### Calculated volume per atom and degree of spin polarisation near the Fermi level of crystals that contain phosphorus

Below are the volume per atom and degree of spin polarisation near the Fermi level of 16 crystals that contain phosphorus. All values come from calculations with PBEsol in the unnamed plane-wave code.

| crystal | structure | volume per atom (Å³) | degree of spin polarisation (%) |
|---|---|---|---|
| AlFe6PN2 | I-42m | 9.77 | 14 |
| FeP | Pnma | 10.93 | 41 |
| MnNi2P | Heusler | 10.99 | 5 |
| MnFeP2 | Pmn2_1 | 11.02 | 50 |
| MnRhB2P2 | Pm | 11.02 | 16 |
| Mn2P | P-62m | 11.12 | 40 |
| Ni8PC | P4/mmm | 11.58 | 38 |
| MnCrP2 | Pnnm | 11.80 | 3 |
| Mn3WAs2P2 | Pm | 13.39 | 22 |
| CaCo2P2 | I4/mmm | 13.58 | 29 |
| VPF | Cmmm | 14.14 | 60 |
| CrP | P6_3/mmc | 15.03 | 42 |
| LaMnPO | P4/nmm | 16.26 | 70 |
| LaCrPO | P4/nmm | 16.93 | 11 |
| CaMnPBr | P4/mmm | 22.11 | 19 |
| CsCr2P2 | I4/mmm | 22.26 | 26 |

For these crystals, knowing the volume per atom says little about the degree of spin polarisation near the Fermi level.